Below are 14 crystals of two elements with their mean nearest-neighbour distance and density. The values were calculated with SevenNet-l3i5+D3(BJ), using SevenNet. Unlike the other columns, the mean atomic mass follows directly from the formula.

| crystal | structure | mean nearest-neighbour distance (Å) | density (g/cm³) | mean atomic mass (u) |
|---|---|---|---|---|
| TiO2 | I4_1/amd | 1.94 | 3.84 | 26.62 |
| TiO2 | P4_2/mnm | 1.96 | 4.20 | 26.62 |
| RbN3 | R-3m | 1.64 | 2.30 | 31.87 |
| BrF3 | Cmc2_1 | 1.88 | 3.65 | 34.22 |
| ZrO2 | Pca2_1 | 2.09 | 5.88 | 41.07 |
| GaN | zinc blende | 1.96 | 6.03 | 41.87 |
| EuH2 | Pnma | 2.37 | 6.60 | 51.33 |
| PtF4 | Fdd2 | 1.94 | 6.85 | 54.21 |
| SnC | wurtzite | 2.17 | 6.84 | 65.36 |
| CdS | zinc blende | 2.54 | 4.75 | 72.23 |
| K3Bi | Fm-3m | 3.70 | 3.48 | 81.57 |
| HgF | I4/mmm | 2.19 | 9.67 | 109.79 |
| HgBr2 | Cmc2_1 | 2.53 | 6.28 | 120.13 |
| SnI2 | CdI2 type | 3.18 | 5.13 | 124.17 |

Crystals with a larger mean nearest-neighbour distance mostly have a higher mean atomic mass as well, though not without exceptions. ZrO2 and PtF4 go against this. The mean nearest-neighbour distance of ZrO2 is larger (2.09 Å against 1.94 Å), but its mean atomic mass is lower (41.07 u against 54.21 u).